The table below covers 11 crystals of two elements. The refractive index and band gap in it were calculated with r2SCAN+D3(BJ), using the unnamed code. We took the structures as relaxed with r2SCAN and then ran the calculations on them. The mean atomic mass is set by the formula alone, and the calculations don't enter into it.

| crystal | structure | long-wavelength refractive index | mean atomic mass (u) | band gap (eV) |
|---|---|---|---|---|
| NaC | Immm | 1.59 | 17.50 | 3.8 |
| TiO2 | C2/m | 2.35 | 26.62 | 3.2 |
| TiO2 | Pnma | 2.39 | 26.62 | 3.0 |
| GeO2 | rutile | 2.00 | 34.88 | 2.5 |
| Nb2O5 | C2/m | 2.17 | 37.97 | 2.7 |
| SrO2 | I4/mmm | 1.76 | 39.87 | 3.5 |
| ZrO2 | P2_1/c | 2.20 | 41.07 | 4.2 |
| ZrO2 | C2/m | 2.00 | 41.07 | 5.0 |
| SnO2 | C2/m | 1.94 | 50.24 | 1.8 |
| BaO2 | I4/mmm | 1.83 | 56.44 | 2.7 |
| Lu2O3 | R-3c | 1.99 | 79.59 | 4.6 |

So here the mean atomic mass doesn't follow the refractive index in any obvious way. For refractive index, the two ends are TiO2 (Pnma) at 2.39 and NaC at 1.59. Compare ZrO2 (C2/m) and Lu2O3. Their refractive index is nearly the same, 2.00 and 1.99, but their mean atomic mass differs clearly, 41.07 u against 79.59 u.